### Crystals that contain silver compared by density and volume per atom

This entry covers 17 crystals that contain silver. Their density and volume per atom were calculated with PBEsol, using VASP. The column of mean atomic mass comes from the formula, not from the calculations.

```
crystal        structure  density (g/cm³)  mean atomic mass (u)  volume per atom (Å³)
Ag3Pt         Cu3Au type           13.372                129.67                 16.08
AgPd              P4/mmm           11.483                107.15                 15.49
Co6Ag5Ru3           P3m1           10.657                 85.44                 13.31
Zn3Ag5                Pm            9.785                 91.94                 15.60
V4Ag5             I4/mmm            8.942                 82.57                 15.33
Cu2AgSn2            P3m1            8.631                 94.48                 18.18
Al3Ag5Sb4           Pmm2            7.446                 92.28                 20.58
Sc3CdAg2Sn3         Amm2            7.143                 91.02                 21.16
NbCuAg2O4          P-6m2            6.932                 54.52                 13.06
Li4AgAuSb2         P-4m2            6.882                 72.02                 17.38
BaAgAs             P-6m2            6.604                106.71                 26.83
Ba2ZrHfAg4O8         P-1            6.468                 68.99                 17.71
CaNiAgP2           I-4m2            5.593                 53.72                 15.95
AlInAg2Se4         I-42m            5.455                 84.18                 25.62
MgAg2SiTe4         I-42m            5.307                 97.32                 30.45
Ca3Ag         Cu3Au type            3.099                 57.03                 30.56
K5AgSe3            P-62m            2.794                 60.03                 35.68
```

The density is highest for Ag3Pt, with 13.372 g/cm³. It is lowest for K5AgSe3, with 2.794 g/cm³. Sorting by density roughly sorts by volume per atom in the opposite direction. The match is not exact. Compare Ag3Pt with NbCuAg2O4. The density of Ag3Pt is higher, at 13.372 g/cm³ versus 6.932 g/cm³. Its volume per atom, at 16.08 Å³ versus 13.06 Å³, is larger all the same. The mean atomic mass of Ag3Pt is 129.67 u. For NbCuAg2O4 it is 54.52 u. This is why Ag3Pt is the denser of the two despite its larger volume per atom. Density is mean atomic mass divided by volume per atom.